### The elastic constant C44 and longitudinal speed of sound of crystals that contain nitrogen

Calculations with LDA in Quantum ESPRESSO 7.5 give the elastic constant C44 and longitudinal speed of sound of the 8 crystals that contain nitrogen collected in the table.

\begin{tabular}{lrr}
\hline
crystal & C44 (GPa) & longitudinal speed of sound (km/s) \\
\hline
Ti2CN (P4/mmm) & 205.06 & 10.54 \\
ScN (rock salt) & 175.46 & 10.15 \\
YScN2 (P4/mmm) & 144.56 & 8.61 \\
Zr2CN (P4/mmm) & 166.69 & 8.49 \\
ScN (zinc blende) & 71.40 & 7.85 \\
Hf2CN (P4/mmm) & 186.05 & 6.47 \\
InN (rock salt) & 130.53 & 6.24 \\
YGaN2 (P3m1) & 29.14 & 5.87 \\
\hline
\end{tabular}

By and large, elastic constant C44 and longitudinal speed of sound rise together in this table, with a higher elastic constant C44 usually meaning a higher longitudinal speed of sound. The tendency has exceptions. One is Hf2CN, which has a higher elastic constant C44 than YScN2 (186.05 GPa against 144.56 GPa) but a longitudinal speed of sound of 6.47 km/s, lower than the 8.61 km/s of YScN2. The 3 crystals that contain carbon have a mean elastic constant C44 of 185.93 GPa, the others one of 110.22 GPa. Along Ti2CN 205.06 GPa, Zr2CN 166.69 GPa, Hf2CN 186.05 GPa, where one element moves down its group while the rest stay the same, the elastic constant C44 follows no consistent direction. The elastic constant C44 ranges from 29.14 GPa for YGaN2 to 205.06 GPa for Ti2CN.